Fermi velocity and lattice parameter c of crystals of space group P-3m1 that contain nitrogen

The table below holds 6 crystals of space group P-3m1 that contain nitrogen. Its columns give the Fermi velocity and lattice parameter c. The values come from calculations with PBE in GPAW 26.7.0. The mean atomic mass is not a calculated result. It follows directly from the formula.

| crystal | mean atomic mass (u) | mean Fermi velocity (×10⁵ m/s) | c (Å) |
|---|---|---|---|
| HfTiN2 | 63.6 | 4.08 | 5.43 |
| TiWN2 | 64.9 | 4.11 | 5.64 |
| ZrRuN2 | 55.1 | 2.20 | 5.51 |
| VMoN2 | 43.7 | 4.74 | 5.50 |
| NbMoN2 | 54.2 | 5.85 | 5.75 |
| HfRuN2 | 76.9 | 2.05 | 5.47 |

Look at the mean atomic mass and the Fermi velocity side by side. Where the mean atomic mass is higher, the Fermi velocity is mostly lower. An exception appears with TiWN2 and ZrRuN2. Of the two, TiWN2 has the higher mean atomic mass: 64.9 u versus 55.1 u. Its Fermi velocity, however, is higher: 4.11 ×10⁵ m/s versus 2.20 ×10⁵ m/s. Compare ZrRuN2 with NbMoN2. The mean atomic mass is almost equal, 55.1 u against 54.2 u. The Fermi velocity, however, is 2.20 ×10⁵ m/s against 5.85 ×10⁵ m/s. NbMoN2 has the highest Fermi velocity here, 5.85 ×10⁵ m/s. HfRuN2 has the lowest, 2.05 ×10⁵ m/s.